Calculations with PBE, carried out in Quantum ESPRESSO, provided the surface energy and mean nearest-neighbour distance of the 9 films with (0001) faces given in the table.

| crystal | crystal structure | film | surface energy (J/m²) | mean nearest-neighbour distance (Å) |
|---|---|---|---|---|
| Ge3N4(0001) | P6_3/m | 4.7 Å | 2.00 | 1.8019 |
| NbC(0001) | P6_3/mmc | 8.9 Å | 1.69 | 2.1018 |
| Rh2O3(0001) | R-3c | 7.0 Å | 1.19 | 1.9866 |
| Zn3Cu(0001) | P6_3/mmc | 6.4 Å | 0.84 | 2.6940 |
| Nb3Te4(0001) | P6_3/m | 7.3 Å | 0.78 | 2.7273 |
| La(0001) | P6_3/mmc | 21.2 Å | 0.68 | 3.6544 |
| Li5Sn2(0001) | R-3m | 6.6 Å | 0.67 | 2.7155 |
| LaI3(0001) | P6_3/m | 9.2 Å | 0.21 | 3.2264 |
| In2S3(0001) | R-3c | 8.9 Å | 0.04 | 2.6064 |

With 2.00 J/m², Ge3N4(0001) has the highest surface energy of all crystals in the table, whereas the surface energy of In2S3(0001) is lowest, at 0.04 J/m². In general, a larger mean nearest-neighbour distance is accompanied by a lower surface energy. One deviation from the trend is found when Nb3Te4(0001) is compared with In2S3(0001): with a larger mean nearest-neighbour distance (2.7273 Å against 2.6064 Å), Nb3Te4(0001) nevertheless has a surface energy that is higher (0.78 J/m² against 0.04 J/m²).